**Crystals that contain silver: calculated maximum atomic spin moment and volume per atom**

This table collects calculated maximum atomic spin moment and volume per atom for 8 crystals that contain silver, obtained with PBE in Quantum ESPRESSO.

```
crystal     structure  max. spin moment of an atom (μB)  volume per atom (Å³)
CoCuAg2         P-6m2                             1.891                14.791
Mn2GaAg4Si       R-3m                             3.922                16.439
MnNi4Ag3       I4/mmm                             3.667                13.783
CoCu6Ag        P4/mmm                             1.391                12.534
CoAg             Cmmm                             1.915                14.742
CoAg3           P-6m2                             1.929                16.221
Rb2CrAgF6       Fm-3m                             2.399                16.850
Ni3Ag           Fm-3m                             0.642                12.638
```

The largest volume per atom in the table belongs to Rb2CrAgF6 (16.850 Å³), the smallest to CoCu6Ag (12.534 Å³). As a tendency, the maximum atomic spin moment grows with the volume per atom across these crystals. The tendency does not hold for CoCuAg2 and MnNi4Ag3. With 14.791 Å³ against 13.783 Å³, CoCuAg2 leads in volume per atom, while its maximum atomic spin moment of 1.891 μB is smaller than the 3.667 μB of MnNi4Ag3.